# Phonon-limited electron mobility at 300 K, effective hole mass and phonon-limited hole mobility at 300 K for a set of crystals that contain palladium

Here we list phonon-limited electron mobility at 300 K, effective hole mass and phonon-limited hole mobility at 300 K for 10 crystals that contain palladium. The calculations used r2SCAN and were run in VASP. The mobility also draws on other calculations: HSE06 bands from VASP, and GGA electron–phonon couplings from Quantum ESPRESSO. Unlike the other values, the mean atomic mass does not come from the calculations. It is fixed by the formula.

<table>
<tr><th>crystal</th><th>structure</th><th>electron mobility at 300 K (cm²/(V s))</th><th>hole mass (mₑ)</th><th>hole mobility at 300 K (cm²/(V s))</th><th>mean atomic mass (u)</th></tr>
<tr><td>ScPdAs</td><td>half-Heusler</td><td>70.13</td><td>0.2</td><td>943.4</td><td>75</td></tr>
<tr><td>ScPdP</td><td>half-Heusler</td><td>60.87</td><td>0.2</td><td>710.7</td><td>61</td></tr>
<tr><td>ScPdSb</td><td>half-Heusler</td><td>95.57</td><td>0.3</td><td>610.7</td><td>91</td></tr>
<tr><td>ZrPdGe</td><td>half-Heusler</td><td>159.57</td><td>0.5</td><td>150.5</td><td>90</td></tr>
<tr><td>LiHfAlPd</td><td>F-43m</td><td>64.54</td><td>0.6</td><td>141.8</td><td>80</td></tr>
<tr><td>HfPdGe</td><td>half-Heusler</td><td>148.72</td><td>0.4</td><td>133.3</td><td>119</td></tr>
<tr><td>HfPdSn</td><td>half-Heusler</td><td>224.15</td><td>0.5</td><td>114.8</td><td>135</td></tr>
<tr><td>LiZrAlPd</td><td>F-43m</td><td>70.19</td><td>0.8</td><td>77.4</td><td>58</td></tr>
<tr><td>TiPdGe</td><td>half-Heusler</td><td>104.48</td><td>0.8</td><td>69.7</td><td>76</td></tr>
<tr><td>LiTiAlPd</td><td>F-43m</td><td>35.91</td><td>1.1</td><td>55.4</td><td>47</td></tr>
</table>

In most cases, the effective hole mass is smaller where the phonon-limited hole mobility at 300 K is higher. This is a tendency, not a rule. ZrPdGe is an exception. Its phonon-limited hole mobility at 300 K is higher than that of HfPdGe (150.5 cm²/(V s) against 133.3 cm²/(V s)). Yet its effective hole mass is larger: 0.5 mₑ against 0.4 mₑ. The 3 crystals that contain scandium have a mean effective hole mass of 0.2 mₑ. The others have a mean of 0.7 mₑ.